The table lists the band gap and density of 7 crystals that contain oxygen. All values were calculated with SCAN in VASP 6.6.1.

```
crystal	structure	band gap (eV)	density (g/cm³)
KGaSiO4	P6_3	4.58	3.24
Sc2O3	Pbcn	4.14	4.04
LiGaO2	I4_1/amd	4.11	5.23
BaCaZr2O6	P4/mmm	3.80	5.28
Ca2SeO	P4/mmm	2.53	3.53
LiInO2	I4_1/amd	2.50	5.89
ZrHf2NbO8	Pmm2	0.00	8.51
```

Of all entries, ZrHf2NbO8 shows the highest density (8.51 g/cm³). The lowest density belongs to KGaSiO4 (3.24 g/cm³). Where the density is higher, the band gap is mostly smaller. Compare LiGaO2 with Ca2SeO. The density of LiGaO2 is higher, at 5.23 g/cm³ versus 3.53 g/cm³. Its band gap, at 4.11 eV versus 2.53 eV, is larger all the same.